### Crystals that contain bismuth: mean nearest-neighbour distance, density and formation energy

Below are 10 crystals that contain bismuth with their mean nearest-neighbour distance, density and formation energy. All values were calculated with LAK using VASP.

```
crystal              mean nearest-neighbour distance (Å)  density (g/cm³)  formation energy (eV/atom)
B3BiO6 (C2)                                        1.451              4.9                     −2.3462
BiVO4 (I4_1/amd)                                   1.845              6.1                     −2.2146
NbVBi2O8 (I-4m2)                                   1.905              6.2                     −2.2116
TaPb2BiO6 (R-3)                                    2.171              9.6                     −2.0169
ScPb2BiO6 (Amm2)                                   2.145              8.4                     −1.8611
RbK2BiCl6 (Fm-3m)                                  3.015              2.6                     −1.7677
AlPb2BiO6 (P4/mmm)                                 2.117              9.3                     −1.6204
SnPbBi2Cl2O4 (Amm2)                                2.485              7.2                     −1.5427
Bi2TeO2 (I4/mmm)                                   2.597              8.9                     −0.9507
YBi2 (Cmce)                                        3.188              8.6                     −0.4536
```

The formation energy of YBi2 is the highest in the table, at −0.4536 eV/atom, and that of B3BiO6 the lowest, at −2.3462 eV/atom. The formation energy and the mean nearest-neighbour distance broadly move together: crystals with a higher formation energy generally have a larger mean nearest-neighbour distance. Compare AlPb2BiO6 with TaPb2BiO6: the formation energy is −1.6204 eV/atom against −2.0169 eV/atom, so higher for AlPb2BiO6, while the mean nearest-neighbour distance of AlPb2BiO6 is smaller, 2.117 Å against 2.171 Å. SnPbBi2Cl2O4 and RbK2BiCl6 also run against the tendency. The formation energy of SnPbBi2Cl2O4 is higher (−1.5427 eV/atom versus −1.7677 eV/atom), but its mean nearest-neighbour distance is smaller than that of RbK2BiCl6 (2.485 Å versus 3.015 Å). Some of these crystals exist only on paper, and calculations like these do not show which of them can be made.